Here you will find 10 point defects in crystals that contain iodine with their gap between filled and empty levels and maximum atomic spin moment, each value calculated using HSE06 as implemented in VASP. Structures were relaxed with PBEsol first, and the properties were then calculated on those fixed structures with a different method.

```
crystal       crystal structure                                             defect  gap between filled and empty levels (eV)  max. spin moment of an atom (μB)
RbKIBr                   P4/mmm                        I vacancy, cell of 31 atoms                                      0.50                              0.01
Na3Ca2LiI2N2               Fmmm                         Sb-doped, cell of 30 atoms                                      1.18                              0.22
AsI3                          –                  Zr-doped, sheet, cell of 32 atoms                                      0.88                              0.62
CaMg2I6                       –  I vacancy (next to 3 Mg), sheet, cell of 26 atoms                                      1.15                              0.05
Cs2ZrI6                   Fm-3m                                             25% Ba                                      0.20                              0.59
NaI                   rock salt                         Te-doped, cell of 32 atoms                                      0.00                              0.44
MgIBr                         –                  Te-doped, sheet, cell of 36 atoms                                      0.71                              0.39
Ba2SbI                     P3m1                        I vacancy, cell of 35 atoms                                      0.52                              0.02
CdI2                          –                                     12.5% S, sheet                                      0.95                              0.48
Cs2SnI5Br                  I4mm          I vacancy (site 2 of 2), cell of 35 atoms                                      0.00                              0.10
```

In this table the gap between filled and empty levels and the maximum atomic spin moment show no clear relation to each other.